### Mean nearest-neighbour distance, density, formation energy and density of states near the Fermi level of crystals that contain nickel

We calculated the mean nearest-neighbour distance, density, formation energy and density of states near the Fermi level of 13 crystals that contain nickel with revPBE, using SIESTA. The table collects the results.

\begin{tabular}{lrrrrr}
\hline
crystal & structure & mean nearest-neighbour distance (Å) & density (g/cm³) & formation energy (eV/atom) & DOS within 0.2 eV of the Fermi level (states/eV per atom) \\
\hline
TiNiSiGe & Pmn2\_1 & 2.448 & 6.029 & -0.35 & 0.354 \\
NiPdPt2Si4 & Pm & 2.410 & 9.380 & -0.56 & 0.312 \\
FeNiMo4B4 & C2/m & 2.094 & 8.602 & -0.47 & 0.489 \\
NiMo & P4/mmm & 2.644 & 9.584 & 0.01 & 1.113 \\
LiY2MgNi & Cmmm & 2.827 & 3.743 & -0.18 & 0.706 \\
Al3NiAg & P3m1 & 2.509 & 5.079 & -0.26 & 0.200 \\
NiPtSiGe & Pmn2\_1 & 2.410 & 9.845 & -0.43 & 0.336 \\
Co2NiS4 & C2/m & 2.271 & 4.929 & -0.27 & 0.665 \\
Al3NiPt & P3m1 & 2.500 & 7.223 & -0.75 & 0.216 \\
In2Ni3Cu2Ag & Pmm2 & 2.630 & 9.028 & 0.05 & 0.633 \\
Ni4N & Pm-3m & 2.035 & 7.775 & 0.08 & 1.621 \\
Ni2PdPtSi4 & Pm & 2.378 & 7.860 & -0.47 & 0.283 \\
Ni2PtIrSi4 & Pm & 2.379 & 9.217 & -0.56 & 0.284 \\
\hline
\end{tabular}

The mean nearest-neighbour distance ranges from 2.035 Å for Ni4N up to 2.827 Å for LiY2MgNi. In this table the mean nearest-neighbour distance and the formation energy show no clear relation. Al3NiAg (mean nearest-neighbour distance 2.509 Å) and Al3NiPt (mean nearest-neighbour distance 2.500 Å) are nearly level in mean nearest-neighbour distance. In formation energy they differ clearly, −0.26 eV/atom against −0.75 eV/atom.

revPBE usually gives volumes slightly larger than measured, and so densities slightly too low.